**A survey of density and mean nearest-neighbour distance in crystals that contain bismuth**

For 11 crystals that contain bismuth, we collect here the density and mean nearest-neighbour distance as calculated with PBEsol using VASP. The mean atomic mass in the table requires no calculation, since it follows from the formula.

```
crystal             density (g/cm³)  mean atomic mass (u)  mean nearest-neighbour distance (Å)
AgSn2Bi2Sb (P-6m2)            9.285                 147.5                                3.101
HoBi (rock salt)             10.117                 187.0                                3.129
AlGaInBiSb4 (I-4)             5.601                 113.4                                2.742
La4BiSbO4 (P4/mmm)            6.996                  95.0                                2.601
ScPb2BiO6 (P4/mmm)            8.959                  76.4                                2.197
LaIn2BiO6 (Pmn2_1)            8.105                  67.4                                2.187
K3Ag3Bi2 (P-6m2)              5.856                 107.4                                3.044
BiTe (R-3m)                   8.740                 168.3                                3.198
InBi (C2/m)                   9.276                 161.9                                3.103
KCrBiO3 (Imm2)                6.561                  58.0                                2.050
GaCdBiS4 (I-4)                4.890                  74.2                                2.385
```

Looking down the table, the crystals with a larger mean nearest-neighbour distance mostly show a higher mean atomic mass as well. K3Ag3Bi2 does not fit this tendency: its mean nearest-neighbour distance is larger than that of AlGaInBiSb4 (3.044 Å against 2.742 Å), yet its mean atomic mass is lower (107.4 u against 113.4 u).